## A table of gap between filled and empty levels and maximum atomic spin moment for point defects in crystals that contain fluorine

The table lists the calculated gap between filled and empty levels and maximum atomic spin moment of 17 point defects in crystals that contain fluorine, obtained at the PBE level with GPAW 26.7.0. The calculations started from structures that had already been relaxed with PBEsol.

| crystal | crystal structure | defect | gap between filled and empty levels (eV) | max. spin moment of an atom (μB) |
|---|---|---|---|---|
| LiNbF6 | R-3 | Ru-doped, cell of 32 atoms | 1.49 | 2.11 |
| PH4F | P6_3mc | F vacancy, cell of 35 atoms | 1.25 | 0.17 |
| MgF2 | Pa-3 | S-doped, cell of 24 atoms | 1.23 | 0.44 |
| BaSrI2F2 | P2_1/m | S-doped, cell of 24 atoms | 0.81 | 0.35 |
| SrCdF4 | R-3m | Ag-doped, cell of 24 atoms | 0.67 | 0.56 |
| SrF2 | Pnma | S-doped, cell of 24 atoms | 0.50 | 0.43 |
| SrCaF4 | R-3m | F vacancy (10-fold site), cell of 23 atoms | 0.45 | 0.03 |
| LuSc2F9 | Cmmm | F vacancy (site 3 of 4), cell of 23 atoms | 0.44 | 0.18 |
| Tl2SiF6 | Fm-3m | Pb-doped, cell of 36 atoms | 0.34 | 0.21 |
| BaSrLi2F6 | P4/mmm | 25% Cd | 0.07 | 0.18 |
| CdSnF6 | R-3 | Cd-on-Sn antisite, +1.2% biaxial strain in the (0001) plane, cell of 32 atoms | 0.04 | 0.28 |
| LiF | rock salt | Cd-doped, cell of 32 atoms | 0.00 | 0.24 |
| Li4AgF5 | C2/m | Li vacancy (6-fold site), cell of 29 atoms | 0.00 | 0.20 |
| RbKAlAgF6 | F-43m | Ag vacancy, cell of 39 atoms | 0.00 | 0.24 |
| Mg3ZnF8 | C2/m | 16.7% Na | 0.00 | 0.21 |
| AlTlF4 | P4/mmm | 12.5% O | 0.00 | 0.42 |
| KMgF3 | cubic perovskite | Sb-doped, cell of 40 atoms | 0.00 | 0.30 |

There was no obvious pattern connecting the maximum atomic spin moment to the gap between filled and empty levels in this set.